Table of minimum direct gaps for crystals that contain tungsten

Using PBE0@PBE as implemented in GPAW, the minimum direct gaps were computed for 13 crystals that contain tungsten. The table summarizes these values. Before these calculations, the structures had been relaxed with PBE. The mean atomic mass needs no calculation, since it is determined by the formula of each crystal.

```
crystal	structure	mean atomic mass (u)	minimum direct gap (eV)
Ba2MgWO6	Fm-3m	57.9	5.349
WO3	P4/ncc	58.0	3.011
WS3	P4/ncc	70.0	2.034
W2MoO9	Cmmm	50.6	3.160
WMoO6	Pmm2	47.0	2.922
Sr2WO5	Pnma	54.9	5.258
W3MoO12	P4	52.5	2.691
WSe3	P4/ncc	105.2	1.534
WO3	P-42_1m	58.0	3.385
W3TeO12	Pmmm	54.4	3.476
W3MoO12	Pmmm	52.5	2.575
WO3	P6/mmm	58.0	3.515
Na3WN3	Cc	42.1	3.507
```

In this set, Ba2MgWO6 stands at the top in minimum direct gap, with 5.349 eV, and WSe3 at the bottom, with 1.534 eV. No clear connection between the mean atomic mass and the minimum direct gap can be seen among these crystals. The mean minimum direct gap is 3.534 eV among the 10 crystals that contain oxygen and 2.358 eV among those that do not.